**Calculated mean nearest-neighbour distance and in-plane Young's modulus for single layers**

For 11 single layers, the mean nearest-neighbour distance and in-plane Young's modulus given here come from PET-OMat-S calculations run in UPET.

| crystal | mean nearest-neighbour distance (Å) | in-plane Young's modulus (N/m) |
|---|---|---|
| MoTe2 | 2.734 | 73 |
| GeSe2 | 2.588 | 53 |
| Ge3SnC4 | 1.895 | 129 |
| CuO | 1.945 | 77 |
| MoS2 | 2.411 | 116 |
| PtSnSe4 | 2.571 | 61 |
| BP | 1.853 | 128 |
| VTe2 | 2.705 | 52 |
| PtO2 | 2.050 | 127 |
| VPtSe4 | 2.529 | 42 |
| P | 2.228 | 74 |

Where the mean nearest-neighbour distance is larger, the in-plane Young's modulus is mostly lower. The tendency does not hold for MoTe2 and VPtSe4. With a larger mean nearest-neighbour distance (2.734 Å against 2.529 Å), MoTe2 still has a higher in-plane Young's modulus (73 N/m against 42 N/m). Averaged over the 3 crystals that contain selenium, the in-plane Young's modulus is 52 N/m, compared with 97 N/m for the rest.